Crystals that contain tin, calculated band gaps

This table holds calculated band gaps for 9 crystals that contain tin. The method was r2SCAN, and the program was VASP 6.6.1. Before these calculations, the geometries were relaxed with PBEsol. Mean atomic mass is a property of the formula, not an output of the calculations.

```
crystal     structure  mean atomic mass (u)  band gap (eV)
Sr2NbSnO6      P4/mmm                  48.3            0.0
Ba2NbSnO6      P4/mmm                  58.2            0.0
Si3Sn              Pm                  50.7            0.3
SnPbTeSe          R3m                 133.1            0.3
SrHf2SnO6      P4/mmm                  65.9            3.1
Ge3SnO8          C2/m                  38.7            1.9
Si3Ge3SnC          Cm                  54.1            0.4
SrLa2Sn3O9      P-3m1                  57.7            0.0
GeSn5N8         F-43m                  55.6            0.8
```

The mean atomic mass gives no useful guide to the band gap for these crystals.